## Computed density and volume per atom for crystals of space group P4/mmm that contain silicon

For 19 crystals of space group P4/mmm that contain silicon, we calculated the density and volume per atom. The calculations used PBE and were carried out in the unnamed plane-wave code. The calculations did not produce the mean atomic mass. It follows from the formula of each crystal.

| crystal | density (g/cm³) | volume per atom (Å³) | mean atomic mass (u) |
|---|---|---|---|
| Si3O2 | 3.0 | 13.0 | 23 |
| Si2N | 3.1 | 12.5 | 23 |
| NaMg2Si2 | 1.5 | 28.4 | 26 |
| Ca2SiN2 | 1.9 | 23.4 | 27 |
| Si2P | 2.9 | 16.5 | 29 |
| Si4Cl | 2.2 | 22.4 | 30 |
| Si2Cl | 2.3 | 21.6 | 31 |
| TiMoSi6 | 4.6 | 14.2 | 39 |
| Si2As | 3.7 | 19.5 | 44 |
| Si4Sn | 3.3 | 22.9 | 46 |
| GaSi | 4.6 | 17.8 | 49 |
| WSi4B | 5.4 | 15.8 | 51 |
| AgSi2 | 3.6 | 24.9 | 55 |
| CoSiGe3 | 5.8 | 17.4 | 61 |
| RuSiGe3 | 6.3 | 18.2 | 69 |
| Ru2SiGe3 | 6.3 | 19.8 | 75 |
| Mo5Si2 | 8.0 | 15.8 | 77 |
| SiTe4H | 5.0 | 29.6 | 90 |
| Pd2IrSi2 | 9.9 | 15.5 | 92 |

Crystals with a higher density tend to have a higher mean atomic mass as well. The tendency does not hold for Si2N and Si4Cl. Of the two, Si2N has the higher density, at 3.1 g/cm³ compared with 2.2 g/cm³. But its mean atomic mass of 23 u is lower than the 30 u of Si4Cl. Why is Si4Cl less dense than Si2N despite its heavier atoms? The answer lies in volume. An atom of Si4Cl takes up 22.4 Å³ on average. An atom of Si2N takes up 12.5 Å³, and that difference outweighs the mass. Crystals that contain germanium number 3 here. They have a mean density of 6.1 g/cm³, while the others have one of 4.1 g/cm³. Pd2IrSi2 has the highest density in the table. The lowest belongs to NaMg2Si2. Moving one element down its group yields the series Si2N 3.1 g/cm³, Si2P 2.9 g/cm³, Si2As 3.7 g/cm³. The density changes direction somewhere along it.